**Computed values for crystals that contain zinc: formation energy and volume per atom**

The table below lists the calculated formation energy and volume per atom of 13 crystals that contain zinc, obtained with PBEsol in VASP.

| crystal | structure | formation energy (eV/atom) | volume per atom (Å³) |
|---|---|---|---|
| Mg3MnZnCdO6 | Cm | -1.969 | 12.7 |
| ZnAgPO4 | I-4 | -1.644 | 13.5 |
| ZnCdO2 | P-6m2 | -1.118 | 13.6 |
| ZnCd3O4 | Pm-3m | -1.082 | 12.4 |
| ZnSn5O6 | P-3m1 | -0.940 | 14.7 |
| ZnBi2O6 | Pmn2_1 | -0.917 | 13.4 |
| Mg3Zn3Se5O | R32 | -0.908 | 21.4 |
| MgZn3Se2S2 | P3m1 | -0.877 | 21.6 |
| Zn2Be3Cd2S7 | R3m | -0.778 | 18.4 |
| MnZnS2 | Cm | -0.660 | 19.5 |
| Zn4PbSe2S3 | I4mm | -0.437 | 20.1 |
| Y2Zn17 | R-3m | -0.259 | 15.2 |
| Mg5Zn | P2/m | -0.007 | 20.8 |

Among these crystals, MgZn3Se2S2 has the largest volume per atom at 21.6 Å³, while ZnCd3O4 has the smallest at 12.4 Å³. Looking down the table, the crystals with a higher formation energy mostly show a larger volume per atom as well.

Y2Zn17 does not fit this tendency: its formation energy is higher than that of Mg3Zn3Se5O (-0.259 eV/atom against -0.908 eV/atom), yet its volume per atom is smaller (15.2 Å³ against 21.4 Å³). Of the crystals in the table, 3 contain selenium. Their mean volume per atom is 21.0 Å³, against 15.4 Å³ for the others. With a formation energy of -0.917 eV/atom for ZnBi2O6 and -0.908 eV/atom for Mg3Zn3Se5O, the two are almost alike in this respect, but their volume per atom is quite different: 13.4 Å³ against 21.4 Å³.